**Effective hole mass and effective electron mass calculated for crystals that contain oxygen**

For 7 crystals that contain oxygen, the effective hole mass and effective electron mass were calculated with PBE+D4 using CP2K, and the results are collected in the table. The geometries came from an earlier relaxation with PBE.

<table>
<tr><th>crystal</th><th>hole mass (mₑ)</th><th>electron mass (mₑ)</th></tr>
<tr><td>Mg2Zn3CdO6 (C2)</td><td>0.60</td><td>0.20</td></tr>
<tr><td>Al2GaInO6 (Cm)</td><td>3.54</td><td>0.29</td></tr>
<tr><td>MgZn3O4 (P3m1)</td><td>0.79</td><td>0.20</td></tr>
<tr><td>CaZn5O6 (P31m)</td><td>0.71</td><td>0.20</td></tr>
<tr><td>AgAuAs2O6 (C2/c)</td><td>2.78</td><td>0.86</td></tr>
<tr><td>MgZn3Cd2O6 (C2)</td><td>0.38</td><td>0.12</td></tr>
<tr><td>AlGa2InO6 (Cm)</td><td>5.67</td><td>0.23</td></tr>
</table>

The effective hole mass ranged from 0.38 mₑ for MgZn3Cd2O6 to 5.67 mₑ for AlGa2InO6, so these two crystals had the smallest and the largest effective hole mass in the set. The effective electron mass and the effective hole mass mostly rose together: crystals with a larger effective electron mass generally showed a larger effective hole mass. The tendency did not hold for AgAuAs2O6 and AlGa2InO6. Although the effective electron mass of AgAuAs2O6 was larger (0.86 mₑ, compared with 0.23 mₑ), its effective hole mass came out smaller (2.78 mₑ, compared with 5.67 mₑ).